### Density and mean nearest-neighbour distance computed for crystals of space group Pmmm that contain ruthenium

We calculate the density and mean nearest-neighbour distance of 7 crystals of space group Pmmm that contain ruthenium with PBE in VASP 6.6.1, and the following table reports the results. We derive the mean atomic mass from the formula alone, not from the calculations.

```
crystal	density (g/cm³)	mean nearest-neighbour distance (Å)	mean atomic mass (u)
Ta2Co3Ru3	12.98	2.64	105.24
MnRu3	11.13	2.63	89.54
Al4NiIr2Ru	10.18	2.57	81.52
Hf2TiRuN4	10.76	2.19	70.24
Al3RhRu2	7.90	2.59	64.33
RuWO4	8.71	1.97	58.15
Al3CoRu2	7.29	2.54	57.00
```

The table shows a general tendency for the mean atomic mass to rise as the mean nearest-neighbour distance rises. Al3RhRu2 and Al4NiIr2Ru depart from the trend. With a mean nearest-neighbour distance of 2.59 Å, Al3RhRu2 exceeds Al4NiIr2Ru (2.57 Å), yet the mean atomic mass of Al3RhRu2, 64.33 u, is lower than that of Al4NiIr2Ru, 81.52 u. For the mean nearest-neighbour distance, Ta2Co3Ru3 marks the upper end of the table at 2.64 Å, and RuWO4 marks the lower end at 1.97 Å.